Density of states near the Fermi level and Fermi velocity for a set of crystals with the Heusler structure

Using r2SCAN+rVV10 in VASP, I worked out the density of states near the Fermi level and Fermi velocity for 17 crystals with the Heusler structure, and these calculated values make up the table below. Prior to the calculations reported here, each structure was relaxed with PBEsol. The mean atomic mass in the table is not a calculated result, as it follows directly from the chemical formula.

| crystal | mean atomic mass (u) | DOS within 0.2 eV of the Fermi level (states/eV per atom) | mean Fermi velocity (×10⁵ m/s) |
|---|---|---|---|
| MnBe2Co | 33 | 0.37 | 4.710 |
| Be2CoNi | 34 | 0.33 | 5.580 |
| MnAlFe2 | 48 | 1.11 | 1.884 |
| ZnCo2C | 49 | 0.61 | 1.716 |
| HfBe2Co | 64 | 0.42 | 4.601 |
| TiNi2Sn | 71 | 0.60 | 3.387 |
| MnNi2Sn | 73 | 0.50 | 5.739 |
| ZrNi2Sn | 82 | 0.54 | 4.007 |
| LiGa2Ir | 85 | 0.35 | 8.747 |
| MnPd2Sb | 97 | 0.33 | 6.610 |
| Ga2CuIr | 99 | 0.38 | 8.408 |
| HfNi2Sn | 104 | 0.49 | 4.256 |
| CdRh2Sn | 109 | 0.57 | 3.990 |
| TaNbMo2 | 116 | 0.56 | 8.319 |
| TaWMo2 | 139 | 0.43 | 7.773 |
| TbInAu2 | 167 | 0.54 | 6.618 |
| YbInAu2 | 170 | 0.36 | 10.339 |

The data suggest that the density of states near the Fermi level tends to decrease as the Fermi velocity increases, even if not every crystal follows this. One exception concerns TaNbMo2 and MnBe2Co. The Fermi velocity is higher for TaNbMo2 (8.319 ×10⁵ m/s) than for MnBe2Co (4.710 ×10⁵ m/s), while the density of states near the Fermi level of TaNbMo2, at 0.56 states/eV per atom, is higher than that of MnBe2Co, at 0.37 states/eV per atom. The Fermi velocity is highest for YbInAu2, at 10.339 ×10⁵ m/s, and lowest for ZnCo2C, at 1.716 ×10⁵ m/s. The Fermi velocity increases steadily along the series TiNi2Sn 3.387 ×10⁵ m/s, ZrNi2Sn 4.007 ×10⁵ m/s, HfNi2Sn 4.256 ×10⁵ m/s, in which a single element is swapped for the one below it in the periodic table.